**Formation energy, effective electron mass, volume per atom and band gap of crystals of space group P4mm**

The table lists the formation energy, effective electron mass, volume per atom and band gap of 8 crystals of space group P4mm, calculated with PBEsol in Quantum ESPRESSO.

```
crystal     formation energy (eV/atom)  electron mass (mₑ)  volume per atom (Å³)  band gap (eV)
CsNa2CuTe2                      -0.379                 0.1                35.297           0.46
WTeO6                           -1.431                 0.3                13.704           0.42
KNbO3                           -2.607                 0.4                12.791           1.56
BaTiO3                          -3.220                 0.6                12.751           1.82
SrCaTi2O6                       -3.240                 0.6                11.602           1.84
SrZrO3                          -3.334                 0.6                14.174           3.35
Ba2HfTiO6                       -3.348                 0.6                13.590           2.47
Sr2ZrHfO6                       -3.399                 0.6                14.023           3.46
```

The band gap is largest for Sr2ZrHfO6 (3.46 eV) and smallest for WTeO6 (0.42 eV). Band gap and formation energy mostly run opposite: a larger band gap usually means a lower formation energy. CsNa2CuTe2 and WTeO6 go against this. CsNa2CuTe2 has the larger band gap (0.46 eV against 0.42 eV), yet its formation energy is higher: -0.379 eV/atom against -1.431 eV/atom. Of the crystals, 3 contain strontium. Their mean band gap is 2.88 eV, against 1.35 eV for the others.